I calculated the outward shift of the neighbours and maximum shift of a host atom of 14 selenium vacancies with PET-OMat-S+D3(BJ), using UPET, and the values are collected in the table below.

| crystal | crystal structure | defect | mean outward shift of neighbours (Å) | max. shift of a host atom (Å) |
|---|---|---|---|---|
| Sr3Te2Se | P-6m2 | Se vacancy, cell of 23 atoms | 0.03 | 0.034 |
| HfTiSeS3 | P3m1 | Se vacancy, cell of 23 atoms | 0.02 | 0.036 |
| WMo3Se2S6 | P3m1 | Se vacancy (next to 3 W), cell of 35 atoms | -0.03 | 0.037 |
| WMoTeSe3 | P3m1 | Se vacancy (site 2 of 3), cell of 23 atoms | -0.05 | 0.054 |
| ZrHfSe4 | P-3m1 | Se vacancy (next to 3 Hf), +1.5% biaxial strain in the (0001) plane, cell of 23 atoms | 0.07 | 0.072 |
| Bi4Te2Se | R-3m | Se vacancy, cell of 27 atoms | -0.13 | 0.172 |
| BeSe | zinc blende | Se vacancy, cell of 53 atoms | -0.18 | 0.178 |
| Bi3TeSe2 | P3m1 | Se vacancy (site 3 of 4), cell of 35 atoms | -0.19 | 0.207 |
| GaIn3Se3S | P3m1 | Se vacancy (site 1 of 3), cell of 31 atoms | -0.30 | 0.304 |
| GaIn3TeSe3 | P3m1 | Se vacancy (site 3 of 3), cell of 31 atoms | -0.32 | 0.326 |
| Ga8Se7S | P3m1 | Se vacancy (site 3 of 7), cell of 47 atoms | -0.36 | 0.366 |
| Al2Se5 | C2/m | Se vacancy (1-fold site), cell of 41 atoms | -0.35 | 0.656 |
| MgCd5Se6 | P3m1 | Se vacancy (site 3 of 6), cell of 47 atoms | -0.31 | 0.786 |
| PtSnSe2S2 | P3m1 | Se vacancy (next to 3 Sn), cell of 23 atoms | -0.13 | 1.178 |

The Se vacancy in ZrHfSe4 comes out on top in outward shift of the neighbours at 0.07 Å, while the Se vacancy in Ga8Se7S sits at the bottom with -0.36 Å. As far as I can see, outward shift of the neighbours tends to drop as maximum shift of a host atom rises in this set. Compare the Se vacancy in PtSnSe2S2 with the Se vacancy in GaIn3TeSe3. The maximum shift of a host atom of the Se vacancy in PtSnSe2S2 is 1.178 Å, that of the Se vacancy in GaIn3TeSe3 0.326 Å, but the outward shift of the neighbours of the Se vacancy in PtSnSe2S2, -0.13 Å, is larger than that of the Se vacancy in GaIn3TeSe3, -0.32 Å. The 3 crystals that contain gallium have a mean outward shift of the neighbours of -0.33 Å. For the others it is -0.11 Å.